# Comparing surface energy and mean nearest-neighbour distance across films that contain nickel

Below, the table shows the surface energy and mean nearest-neighbour distance of 12 films that contain nickel, as we calculate them with EAM in LAMMPS 22 Jul 2025.

| crystal | crystal structure | film | surface energy (J/m²) | mean nearest-neighbour distance (Å) |
|---|---|---|---|---|
| Al5Ni2(100) | C2/m | 4.4 Å | 1.473 | 2.4631 |
| Fe2Ni3(100) | C2/m | 10.8 Å | 1.716 | 2.4241 |
| Fe3Co2Ni(010) | Cmmm | 5.8 Å | 1.727 | 2.4307 |
| FeNi(110) | P4/nmm | 5.3 Å | 1.829 | 2.4276 |
| Ni2PdPt(110) | Pmmm | 4.3 Å | 1.999 | 2.5298 |
| CoNiCu(11-20) | P3m1 | 3.7 Å | 2.037 | 2.4592 |
| Ta2Ni3(100) | P4/nmm | 6.3 Å | 2.183 | 2.4950 |
| NiMo2(101) | I4/mcm | 9.2 Å | 2.249 | 2.4940 |
| Ta2Ni(101) | I4/mcm | 7.7 Å | 2.283 | 2.5433 |
| Co2Ni2Pt(11-20) | R3m | 7.7 Å | 2.299 | 2.4790 |
| Ni2Pt(10-11) | P-3m1 | 8.5 Å | 2.361 | 2.4699 |
| CoNi2Pt3(110) | P4/mmm | 5.7 Å | 2.498 | 2.5553 |

Of all the crystals here, CoNi2Pt3(110) shows the largest mean nearest-neighbour distance, at 2.5553 Å, while Fe2Ni3(100) shows the smallest mean nearest-neighbour distance, at 2.4241 Å. Most crystals follow one pattern here: the larger the mean nearest-neighbour distance, the higher the surface energy. Ni2PdPt(110) does not follow this trend. Its mean nearest-neighbour distance is larger than that of Ni2Pt(10-11) (2.5298 Å against 2.4699 Å), but its surface energy is lower (1.999 J/m² against 2.361 J/m²). The same happens with Al5Ni2(100) and FeNi(110). Al5Ni2(100) has the larger mean nearest-neighbour distance, at 2.4631 Å compared with 2.4276 Å for FeNi(110), but its surface energy is lower, at 1.473 J/m² against 1.829 J/m². Al5Ni2(100) and CoNiCu(11-20) have nearly the same mean nearest-neighbour distance (2.4631 Å and 2.4592 Å), but their surface energies differ clearly (1.473 J/m² and 2.037 J/m²).